## Crystals that contain lanthanum: Young's modulus and mean nearest-neighbour distance

Calculated with SevenNet-0 in SevenNet 0.13.0, the Young's modulus and mean nearest-neighbour distance of 17 crystals that contain lanthanum are collected in the table below.

```
crystal        structure  Young's modulus (GPa)  mean nearest-neighbour distance (Å)
LaLuSn6           P4/mmm                     19                               3.3088
LaAl2Pb2           P-3m1                     35                               3.0215
La3Au4               R-3                     42                               3.0665
La5YO9              P3m1                     67                               2.4046
La3YTe4O4             C2                     78                               2.5636
LaMnCuIr2As12        P-1                     80                               2.4750
LaY4As5             R-3m                     86                               2.9406
La2AlBiO6            R-3                     90                               2.0909
LaMnCrIr2As12        P-1                     91                               2.4748
La2ZrPbO6            R-3                    104                               2.2250
La2LuScO6             Pm                    112                               2.2005
La2ScFeO6          P-6m2                    120                               2.1048
LaZrFe4Si4          C2/m                    150                               2.3949
La2ScInO6         P2_1/c                    156                               2.1915
La3Y3Nb2O14           Pm                    161                               2.1319
LaCeB4C4            P4/m                    188                               1.7867
La2NiSiO6         P4/mmm                    216                               1.9979
```

Where the mean nearest-neighbour distance is larger, the Young's modulus tends to be lower. LaZrFe4Si4 and La2AlBiO6 go against this tendency. The mean nearest-neighbour distance of LaZrFe4Si4 is larger (2.3949 Å against 2.0909 Å), but its Young's modulus is higher (150 GPa against 90 GPa).